Using the unnamed code, the density, density of states near the Fermi level and volume per atom of 10 crystals of space group Immm were calculated with PBEsol. The results are set out in the table below.

\begin{tabular}{lrrr}
\hline
crystal & density (g/cm³) & DOS within 0.2 eV of the Fermi level (states/eV per atom) & volume per atom (Å³) \\
\hline
Li2MnO2 & 3.49 & 0.2 & 9.594 \\
Ni2RuSi6 & 5.27 & 0.2 & 13.538 \\
Ba3LaAs2 & 5.79 & 0.8 & 33.496 \\
Hf2TiSe6 & 7.51 & 0.5 & 21.591 \\
In3Pd & 8.43 & 0.4 & 22.201 \\
Cu2Ag & 9.87 & 0.3 & 13.176 \\
NbMo3 & 10.00 & 0.5 & 15.805 \\
InCuAu2Sn2 & 11.30 & 0.4 & 19.825 \\
Th2CoN3 & 11.43 & 0.4 & 13.679 \\
Au2Pt & 20.02 & 0.4 & 16.285 \\
\hline
\end{tabular}

By and large, density of states near the Fermi level and volume per atom rise together in this table, with a higher density of states near the Fermi level usually meaning a larger volume per atom. An exception is NbMo3: its density of states near the Fermi level is higher than that of In3Pd (0.5 states/eV per atom against 0.4 states/eV per atom), yet its volume per atom is smaller (15.805 Å³ against 22.201 Å³). No crystal in the table exceeds Ba3LaAs2 in volume per atom, which reaches 33.496 Å³ there, and none falls below Li2MnO2, at 9.594 Å³.